Defect formation energy and outward shift of the neighbours across aluminium vacancies

All values in the following table come from MACE-MPA-0+D3(BJ) calculations in MACE and give the defect formation energy and outward shift of the neighbours of 9 aluminium vacancies.

\begin{tabular}{lrrrr}
\hline
crystal & crystal structure & defect & defect formation energy (eV) & mean outward shift of neighbours (Å) \\
\hline
Al3As2P & P3m1 & Al vacancy (next to 4 As), cell of 23 atoms & 3.82 & -0.34 \\
AlInSbP & R3m & Al vacancy, cell of 27 atoms & 1.71 & -0.33 \\
YScAlN3 & P3m1 & Al vacancy, cell of 23 atoms & 7.19 & 0.14 \\
Al5SbAs3P & Cm & Al vacancy (next to 1 As, 1 P and 2 Sb), cell of 29 atoms & 2.10 & -0.30 \\
BaLaAlO4 & I4mm & Al vacancy, cell of 34 atoms & 9.92 & 0.21 \\
ScAl2GaO6 & Cm & Al vacancy (site 2 of 2), cell of 29 atoms & 12.60 & 0.11 \\
AlGa2N3 & P3m1 & Al vacancy, cell of 23 atoms & 9.49 & 0.22 \\
Al3GaO6 & R3 & Al vacancy (site 2 of 3), cell of 39 atoms & 12.40 & 0.16 \\
Al3BAs4 & R3m & Al vacancy (site 3 of 3), cell of 31 atoms & 2.97 & -0.29 \\
\hline
\end{tabular}

The Al vacancy in ScAl2GaO6 shows the highest defect formation energy in this set, 12.60 eV, and the Al vacancy in AlInSbP the lowest, 1.71 eV. There is a general tendency for the defect formation energy to be higher in crystals whose outward shift of the neighbours is larger, with some exceptions. One exception to this is the Al vacancy in AlGa2N3, which has a larger outward shift of the neighbours than the Al vacancy in ScAl2GaO6 (0.22 Å against 0.11 Å), yet its defect formation energy of 9.49 eV is lower than the 12.60 eV of the Al vacancy in ScAl2GaO6. The 3 crystals that contain oxygen have a mean defect formation energy of 11.64 eV, while the others average 4.55 eV.

Each defect is neutral, and its energy is computed for atoms exchanged with the pure elements.